**Calculated change in volume per atom and distance to the site's neighbours of aluminium-doped crystals**

The table lists change in volume per atom and distance to the site's neighbours for 9 aluminium-doped crystals. All values were calculated with r2SCAN in VASP 6.6.1.

```
crystal  crystal structure                      defect  change in volume (%)  mean distance to neighbours (Å)
C                     Ia-3  Al-doped, cell of 32 atoms                  5.05                           1.8693
CdP2                Pna2_1  Al-doped, cell of 24 atoms                 −1.77                           2.4190
Si3Sn                 P3m1  Al-doped, cell of 36 atoms                 −1.25                           2.4317
LaZn             CsCl type  Al-doped, cell of 32 atoms                  0.21                           3.2641
TaSi2               P6_222  Al-doped, cell of 27 atoms                  0.68                           2.8546
ZnIr2B2             I4/mmm  Al-doped, cell of 25 atoms                  0.23                           2.7520
Ge                    Ia-3  Al-doped, cell of 32 atoms                 −0.22                           2.4929
Si5C                 P-6m2  Al-doped, cell of 36 atoms                  0.39                           2.3550
Si                    Ia-3  Al-doped, cell of 32 atoms                  0.32                           2.4731
```

Sorting the table by change in volume per atom leaves the distance to the site's neighbours without any clear pattern.